## Ionisation energy, surface energy and electron affinity, computed for films that contain antimony

Calculations with PBEsol in Quantum ESPRESSO 7.5 gave the ionisation energy, surface energy and electron affinity of 9 films that contain antimony shown in the table.

\begin{tabular}{lrrrrr}
\hline
crystal & crystal structure & film & ionisation energy (eV) & surface energy (J/m²) & electron affinity (eV) \\
\hline
Na6BiSb(11-20) & P-6m2 & 13.4 Å & 3.54 & 0.39 & 3.5 \\
CaZn2Sb2(11-20) & P-3m1 & 6.6 Å & 4.04 & 0.58 & 3.6 \\
AlIn2SbP2(010) & Imm2 & 4.2 Å & 4.55 & 0.54 & 3.6 \\
SrHfBiSb(11-20) & R3m & 8.5 Å & 3.74 & 0.78 & 3.7 \\
AlSb(11-20) & wurtzite & 8.7 Å & 5.09 & 0.58 & 3.9 \\
Ge2Sb2Te5(010) & Cm & 6.0 Å & 4.37 & 0.18 & 3.9 \\
Al2SbP(11-20) & R3m & 14.4 Å & 4.83 & 0.61 & 4.6 \\
Al2BSbAs2(100) & Imm2 & 7.8 Å & 5.26 & 0.81 & 4.6 \\
CoSbO4(110) & Imma & 4.2 Å & 5.68 & 1.02 & 5.3 \\
\hline
\end{tabular}

Crystals with a larger electron affinity tend to have a higher surface energy. Ge2Sb2Te5(010) and CaZn2Sb2(11-20) do not follow this tendency. The electron affinity of Ge2Sb2Te5(010) is larger (3.9 eV vs. 3.6 eV), yet its surface energy is lower than that of CaZn2Sb2(11-20) (0.18 J/m² vs. 0.58 J/m²). Surface energy ranges from 0.18 J/m² for Ge2Sb2Te5(010) to 1.02 J/m² for CoSbO4(110).